## Calculated lattice parameter a and Fermi velocity of crystals of the CsCl type

We report the lattice parameter a and Fermi velocity of 9 crystals of the CsCl type, calculated at the PBE level with VASP. The mean atomic mass is not a calculated result. It follows directly from the formula.

```json
[
  {"crystal": "BaCd", "mean atomic mass (u)": 125, "a (Å)": 4.253, "mean Fermi velocity (×10⁵ m/s)": 5.93},
  {"crystal": "CaLi", "mean atomic mass (u)": 24, "a (Å)": 3.972, "mean Fermi velocity (×10⁵ m/s)": 5.47},
  {"crystal": "CeMg", "mean atomic mass (u)": 82, "a (Å)": 3.847, "mean Fermi velocity (×10⁵ m/s)": 0.91},
  {"crystal": "GaTe", "mean atomic mass (u)": 99, "a (Å)": 3.697, "mean Fermi velocity (×10⁵ m/s)": 8.53},
  {"crystal": "EuCu", "mean atomic mass (u)": 108, "a (Å)": 3.619, "mean Fermi velocity (×10⁵ m/s)": 2.99},
  {"crystal": "AlSn", "mean atomic mass (u)": 73, "a (Å)": 3.569, "mean Fermi velocity (×10⁵ m/s)": 13.19},
  {"crystal": "ScZn", "mean atomic mass (u)": 55, "a (Å)": 3.354, "mean Fermi velocity (×10⁵ m/s)": 3.45},
  {"crystal": "ZrCo", "mean atomic mass (u)": 75, "a (Å)": 3.194, "mean Fermi velocity (×10⁵ m/s)": 3.94},
  {"crystal": "ZnPd", "mean atomic mass (u)": 86, "a (Å)": 3.070, "mean Fermi velocity (×10⁵ m/s)": 6.56}
]
```

Start with the extremes. BaCd has the largest lattice parameter a in the table, at 4.253 Å. ZnPd has the smallest, at 3.070 Å. Now compare lattice parameter a and mean atomic mass. In this table there is no clear relation between them.